### Results for crystals of space group P31m: shear moduli

Using UPET 0.3.1 at the PET-OMat-S level, we calculated the shear moduli of 19 crystals of space group P31m. The results are tabulated below. Note on the mean atomic mass: it follows from the composition and is not an output of the calculations.

| crystal | mean atomic mass (u) | shear modulus (GPa) |
|---|---|---|
| Si6Ge5Sn | 54.20 | 47.5 |
| GaIn5N6 | 60.66 | 61.3 |
| Cd5HgSeS5 | 83.49 | 16.4 |
| B6AsP2N3 | 20.31 | 146.5 |
| AlGa2In3As6 | 80.03 | 29.5 |
| AlGa2In3N6 | 49.58 | 77.0 |
| Si6GeSn5 | 69.56 | 36.9 |
| Ta3Nb2VN6 | 71.97 | 166.8 |
| Cd6Te2SeS3 | 92.07 | 14.3 |
| Al6AsP2N3 | 28.40 | 57.5 |
| SiGe5C6 | 38.61 | 147.2 |
| Mg3Zn2CdTe6 | 90.14 | 14.8 |
| AlGa2In3Sb6 | 103.45 | 21.3 |
| Al2In3BSb3P3 | 72.29 | 32.3 |
| Al6As5P | 47.29 | 41.2 |
| FeCo3Ni3Pd2 | 69.06 | 90.1 |
| Sc5AlN6 | 27.98 | 72.4 |
| AlGa2In3P6 | 58.06 | 37.6 |
| Hf5NbC3 | 113.49 | 52.5 |

On the whole, the mean atomic mass tends to fall as the shear modulus rises. For Ta3Nb2VN6 and Al6AsP2N3 the pattern is reversed: Ta3Nb2VN6 has the higher shear modulus (166.8 GPa vs 57.5 GPa) but the higher mean atomic mass (71.97 u vs 28.40 u).

Averaged over the 3 crystals that contain cadmium, the shear modulus is 15.2 GPa. The remaining crystals average 69.8 GPa. In terms of shear modulus, the extremes are Ta3Nb2VN6 (166.8 GPa) and Cd6Te2SeS3 (14.3 GPa).